What follows is a table of 11 films with (11-20) faces that contain aluminium. The mean nearest-neighbour distance and band gap in it were calculated at the LDA level with CP2K.

| crystal | crystal structure | film | mean nearest-neighbour distance (Å) | band gap (eV) |
|---|---|---|---|---|
| AlN(11-20) | wurtzite | 9.3 Å | 1.823 | 3.249 |
| AlInAs2(11-20) | P3m1 | 8.3 Å | 2.466 | 1.453 |
| Al5Ga3In2N10(11-20) | – | 8 Å, In at the surface | 1.874 | 1.422 |
| Al2PN(11-20) | P3m1 | 8.6 Å | 1.961 | 1.132 |
| Al3InBAs5(11-20) | R3m | 7.9 Å | 2.324 | 0.919 |
| AlBSb2(11-20) | R3m | 8.1 Å | 2.335 | 0.416 |
| Al(11-20) | hcp | 9.9 Å | 2.721 | 0.000 |
| AlNi(11-20) | R-3m | 8.1 Å | 2.394 | 0.000 |
| Al3CoCu(11-20) | P3m1 | 6.1 Å | 2.377 | 0.000 |
| AlCu(11-20) | R-3m | 9.6 Å | 2.504 | 0.000 |
| Al2In(11-20) | CdI2 type | 7.5 Å | 2.782 | 0.000 |

There is a general tendency for the band gap to be smaller when the mean nearest-neighbour distance is larger, but it is a tendency, not a strict rule. AlInAs2(11-20) and Al3InBAs5(11-20) go against the trend. The mean nearest-neighbour distance is larger for AlInAs2(11-20) (2.466 Å versus 2.324 Å), but the band gap of AlInAs2(11-20) (1.453 eV) is larger than that of Al3InBAs5(11-20) (0.919 eV). The largest mean nearest-neighbour distance in the table belongs to Al2In(11-20) (2.782 Å). The smallest belongs to AlN(11-20) (1.823 Å). AlInAs2(11-20) and AlCu(11-20) have nearly the same mean nearest-neighbour distance (2.466 Å and 2.504 Å), but their band gap differs clearly: 1.453 eV against 0.000 eV.